Crystals that contain iron, with density of states near the Fermi level, degree of spin polarisation near the Fermi level and net spin moment per atom

For each of 13 crystals that contain iron, density of states near the Fermi level, degree of spin polarisation near the Fermi level and net spin moment per atom are given. These were obtained with PW91, run in GPAW 26.7.0. The crystal structures had been relaxed with a different method, PBE, before these calculations.

\begin{tabular}{lrrr}
\hline
crystal & DOS within 0.2 eV of the Fermi level (states/eV per atom) & degree of spin polarisation (\%) & net moment per atom (μB) \\
\hline
Fe7Co (Cmmm) & 0.910 & 23.4 & 2.192 \\
Fe7Pt (Cmmm) & 0.927 & 5.1 & 2.127 \\
FeCo (WC type) & 1.592 & 50.6 & 1.966 \\
FeCo2 (I4/mmm) & 0.793 & 50.9 & 1.911 \\
MnFeNiPd (Pmmm) & 1.060 & 53.4 & 1.828 \\
Fe2CoPd (P-6m2) & 1.257 & 73.0 & 1.827 \\
FePd (P4/mmm) & 0.685 & 61.5 & 1.646 \\
FePt (P4/mmm) & 0.666 & 40.6 & 1.641 \\
MnFeNiCu (Pmmm) & 0.948 & 11.9 & 1.532 \\
FePt2 (I4/mmm) & 0.708 & 31.2 & 1.200 \\
AlFeAsN (P3m1) & 0.820 & 47.6 & 0.909 \\
LaFeSi (I4\_1md) & 1.236 & 42.0 & 0.537 \\
FeS (zinc blende) & 0.779 & 25.1 & 0.259 \\
\hline
\end{tabular}

The highest degree of spin polarisation near the Fermi level is found for Fe2CoPd (73.0 %), the lowest for Fe7Pt (5.1 %). The degree of spin polarisation near the Fermi level and the density of states near the Fermi level vary independently of each other in this set, as far as can be seen. Similar degree of spin polarisation near the Fermi level does not imply similar density of states near the Fermi level, as shown by FeCo (50.6 %, 1.592 states/eV per atom) and FeCo2 (50.9 %, 0.793 states/eV per atom).